Calculated surface energy, electron affinity and minimum direct gap of films with (001) faces

The table below gives the surface energy, electron affinity and minimum direct gap of 6 films with (001) faces, which I calculated with PBEsol in VASP.

```
crystal         crystal structure    film  surface energy (J/m²)  electron affinity (eV)  minimum direct gap (eV)
K3SbS4(001)                 I-43m  15.3 Å                  0.248                   3.679                    2.128
NaClO4(001)                  Cmcm  10.7 Å                  0.105                   2.076                    5.925
AlGaCu2O4(001)               Pnnm   5.8 Å                  1.164                   3.749                    1.156
BaTeO3(001)                P2_1/m  13.5 Å                  0.187                   2.720                    2.519
Li4HN(001)                 I4_1/a  12.3 Å                  0.883                   1.398                    1.242
Bi2O3(001)                   Pccn  11.2 Å                  0.956                   3.909                    1.688
```

The minimum direct gap ranges from 1.156 eV for AlGaCu2O4(001) to 5.925 eV for NaClO4(001). As a rule, a larger minimum direct gap goes with a lower surface energy here, with some exceptions. Bi2O3(001) and Li4HN(001) go against this: Bi2O3(001) has the larger minimum direct gap of the two (1.688 eV against 1.242 eV), yet its surface energy is higher (0.956 J/m² against 0.883 J/m²).